Listed are 13 crystals that contain barium with their shear modulus and transverse speed of sound, all computed at the rigid-ion Morse level in LAMMPS.

| crystal | shear modulus (GPa) | transverse speed of sound (km/s) |
|---|---|---|
| Ba2SrZr2SnO9 (Cmmm) | 98.3 | 3.977 |
| Ba4Zr3SnO12 (P4/mmm) | 101.8 | 3.974 |
| BaSrZrSnO6 (P4mm) | 97.4 | 3.960 |
| BaSrZrSnO6 (Pmmm) | 95.2 | 3.912 |
| BaCaSn2O6 (Fm-3m) | 93.4 | 3.860 |
| Ba2ZrSnO6 (P4/mmm) | 97.8 | 3.824 |
| Ba3Ti2SnO9 (P4/mmm) | 90.8 | 3.753 |
| Ba3SrZr2O8 (Amm2) | 55.2 | 3.103 |
| Ba6SiGeO10 (I-42m) | 35.5 | 2.478 |
| Ba3MgO4 (Pm-3m) | 32.7 | 2.441 |
| Ba3Sr2CaO6 (P-62m) | 31.8 | 2.408 |
| BaSrO2 (P-6m2) | 30.9 | 2.344 |
| Ba2MnO3 (C2/c) | 27.3 | 2.186 |

As a rule, the transverse speed of sound is higher where the shear modulus is higher. The tendency fails for Ba2ZrSnO6 compared with BaSrZrSnO6 (Pmmm): shear modulus 97.8 GPa against 95.2 GPa, yet transverse speed of sound 3.824 km/s against 3.912 km/s, so its transverse speed of sound is lower despite its higher shear modulus. Averaged over the 7 crystals that contain tin, the transverse speed of sound is 3.894 km/s. Over the others it is 2.493 km/s. The transverse speed of sound ranges from 2.186 km/s for Ba2MnO3 to 3.977 km/s for Ba2SrZr2SnO9.

Some of these crystals exist only on paper, and calculations of this kind do not show whether all of them can be made.